Table of substitution energy and distance to the site's neighbours for cadmium-doped crystals

For 11 cadmium-doped crystals, the substitution energy and distance to the site's neighbours were calculated with r2SCAN+SOC, using the unnamed code, and are collected in the table below.

```
crystal  crystal structure                      defect  substitution energy (eV)  mean distance to neighbours (Å)
CuAu                P4/mmm  Cd-doped, cell of 32 atoms                       0.1                             2.77
InRh             CsCl type  Cd-doped, cell of 32 atoms                       0.2                             2.81
Ti2InN            P6_3/mmc  Cd-doped, cell of 32 atoms                       0.3                             3.03
WN                 WC type  Cd-doped, cell of 36 atoms                       0.4                             2.34
In2Pt         antifluorite  Cd-doped, cell of 24 atoms                       0.4                             2.81
MnAl12                Im-3  Cd-doped, cell of 26 atoms                       0.8                             2.83
TiAlCu2            Heusler  Cd-doped, cell of 32 atoms                       1.0                             2.67
LiNi2P2             I4/mmm  Cd-doped, cell of 25 atoms                       1.8                             2.93
AlCo             CsCl type  Cd-doped, cell of 32 atoms                       2.7                             2.53
NaLuS2                R-3m  Cd-doped, cell of 28 atoms                       3.0                             2.85
NbN                WC type  Cd-doped, cell of 36 atoms                       5.3                             2.38
```

No clear connection between the substitution energy and the distance to the site's neighbours can be read from this table. With 5.3 eV, the substitution energy of Cd-doped NbN is the highest in the table. The substitution energy of Cd-doped CuAu, 0.1 eV, is the lowest.